Here are calculated work function and density of states near the Fermi level for 9 films that contain niobium. The calculations were done with PBEsol in VASP 6.6.1.

| crystal | crystal structure | film | work function (eV) | DOS within 0.2 eV of the Fermi level (states/eV per atom) |
|---|---|---|---|---|
| NbWSi4(010) | P2_1/m | 6.9 Å | 4.2 | 0.671 |
| Nb3Sn(111) | – | 7 Å, Sn at the surface | 4.6 | 1.296 |
| Ta2NbP3(10-10) | – | 10 Å, Ta at the surface | 4.2 | 0.485 |
| NbW2MoSi8(010) | Cmmm | 11.9 Å | 4.5 | 0.452 |
| Ta4Nb2C3(10-10) | – | 8 Å, Nb at the surface | 3.3 | 0.761 |
| Ta3Nb2W5(100) | – | 8 Å, Nb at the surface | 4.0 | 1.035 |
| Hf2Nb3W3Si6Ge4(100) | – | 12 Å, Hf at the surface | 3.3 | 0.554 |
| HfNbC2(001) | – | 9 Å, Hf at the surface | 3.6 | 0.274 |
| NbAs2(110) | I4/mmm | 7.2 Å | 4.5 | 0.583 |

Density of states near the Fermi level ranges from 0.274 states/eV per atom for HfNbC2(001) up to 1.296 states/eV per atom for Nb3Sn(111). I looked for a link between work function and density of states near the Fermi level here and did not find a clear one.